Below you find the minimum direct gap and effective electron mass of 7 crystals that contain zirconium. None of these values were measured. They were calculated with mBJ in VASP. All structures had been relaxed in advance. That relaxation used PBEsol, a different method. The mean atomic mass was not computed by the program. It is simply worked out from the formula.

```
crystal	minimum direct gap (eV)	electron mass (mₑ)	mean atomic mass (u)
ZrSnPb2O6 (I4mm)	3.698	0.370	72.03
ZrGe3O8 (C2/m)	3.715	0.394	36.43
ZrHgCO (P3m1)	2.769	0.489	79.96
SrZr3Pb2O9 (Amm2)	4.438	0.760	61.31
ZrSO (P2_13)	3.775	1.058	46.43
Zr3Hf2O10 (I4/mmm)	4.789	1.148	52.71
ZrHf2O6 (C222)	6.429	1.299	60.47
```

Which crystal has the largest effective electron mass? The answer is ZrHf2O6, with 1.299 mₑ. The smallest effective electron mass is found for ZrSnPb2O6, with 0.370 mₑ. There is a tendency in the table. Crystals with a larger effective electron mass generally show a larger minimum direct gap. It holds for most crystals, but not necessarily for all. Not every crystal follows this trend. Compare ZrHgCO with ZrSnPb2O6. ZrHgCO has the larger effective electron mass of the two, 0.489 mₑ against 0.370 mₑ. Yet its minimum direct gap is smaller, 2.769 eV against 3.698 eV.